We start from 8 crystals of space group Fm-3m that contain copper. For each of them the table gives the lattice parameter a and net spin moment per atom, calculated at the PBE+U level with VASP.

```
crystal	a (Å)	net moment per atom (μB)
Gd6Mg7Cu16	12.80	1.574
Eu6Cu15Ag8	12.90	1.542
Gd6Cu16Ge7	12.39	0.992
RbFeCu2F6	8.98	0.500
Rb2MnCuF6	8.44	0.400
MnCu6O8	9.18	0.181
Rb2NiCuF6	8.28	0.100
Ni6CuO8	8.38	0.028
```

The lattice parameter a is largest for Eu6Cu15Ag8, at 12.90 Å, and smallest for Rb2NiCuF6, at 8.28 Å. Crystals with a larger net spin moment per atom mostly have a larger lattice parameter a as well, although this is a tendency rather than a strict rule. A counterexample is found in Gd6Mg7Cu16 and Eu6Cu15Ag8: 1.574 μB against 1.542 μB in net spin moment per atom, so Gd6Mg7Cu16 has the larger net spin moment per atom, but 12.80 Å against 12.90 Å in lattice parameter a, so its lattice parameter a is smaller. The 3 crystals that contain fluorine have a mean lattice parameter a of 8.57 Å, the others one of 11.13 Å.